## Calculated electronic permittivity, band gap and Poisson's ratio of crystals that contain chlorine

I used VASP with PBEsol to calculate the electronic permittivity, band gap and Poisson's ratio of 9 crystals that contain chlorine. The table collects the results.

| crystal | structure | electronic relative permittivity | band gap (eV) | Poisson's ratio |
|---|---|---|---|---|
| LiClO3 | Pnma | 2.67 | 4.835 | 0.271 |
| Na4HCl3 | Pm-3m | 2.69 | 4.091 | 0.241 |
| K2IClO6 | Pm | 2.71 | 3.750 | 0.276 |
| Na4Br3Cl | Pm-3m | 2.85 | 4.274 | 0.262 |
| Na3Li3Br2Cl4 | C2/m | 2.92 | 4.795 | 0.253 |
| K3AgCl4 | Pm-3m | 3.05 | 1.754 | 0.306 |
| Mg4AsCl5 | P-62m | 3.50 | 2.467 | 0.355 |
| CsTiTlCl6 | P3m1 | 3.95 | 2.175 | 0.278 |
| YBi2ClO4 | P4/mmm | 5.76 | 1.291 | 0.281 |

The Poisson's ratio ranges from 0.241 for Na4HCl3 to 0.355 for Mg4AsCl5. Crystals with a larger band gap mostly have a lower Poisson's ratio.

The tendency does not hold for LiClO3 and Na4HCl3. The band gap of LiClO3 is larger (4.835 eV against 4.091 eV), but its Poisson's ratio (0.271) is higher than that of Na4HCl3 (0.241). The 3 crystals that contain sodium have a mean Poisson's ratio of 0.252, the others one of 0.294.

Calculations of this kind do not show whether all of these crystals can be made, and some of them exist only on paper.